The volume per atom and density of states near the Fermi level were calculated for 10 crystals of three elements. The method is RPBE. The program is SIESTA 5.4.2. The column for mean atomic mass follows directly from each formula.

| crystal | volume per atom (Å³) | mean atomic mass (u) | DOS within 0.2 eV of the Fermi level (states/eV per atom) |
|---|---|---|---|
| GaB2Sb3 (P3m1) | 22.88 | 76.1 | 0.1 |
| InCuAg2 (P3m1) | 18.90 | 98.5 | 0.3 |
| Ni2SiGe (Pmc2_1) | 13.32 | 54.5 | 0.3 |
| ZrTi3Si4 (Pm) | 16.01 | 43.4 | 0.3 |
| Al2CoRh (P4/mmm) | 12.87 | 54.0 | 0.4 |
| AlGaO3 (cubic perovskite) | 10.14 | 28.9 | 0.5 |
| Ba4AlSn3 (Pmm2) | 41.23 | 116.6 | 0.5 |
| Ti3PdSi4 (Pm) | 15.34 | 45.3 | 0.7 |
| TiAl2Ag (Heusler) | 16.91 | 52.4 | 0.8 |
| Ti6BiSb (P-6m2) | 18.98 | 77.2 | 1.6 |

The mean atomic mass and the volume per atom tend to rise together. A higher mean atomic mass mostly goes with a larger volume per atom. One exception is Al2CoRh. It has a higher mean atomic mass than ZrTi3Si4 (54.0 u against 43.4 u), but a smaller volume per atom (12.87 Å³ against 16.01 Å³). Measured volumes are usually a little smaller than those from RPBE. So RPBE densities are slightly too low.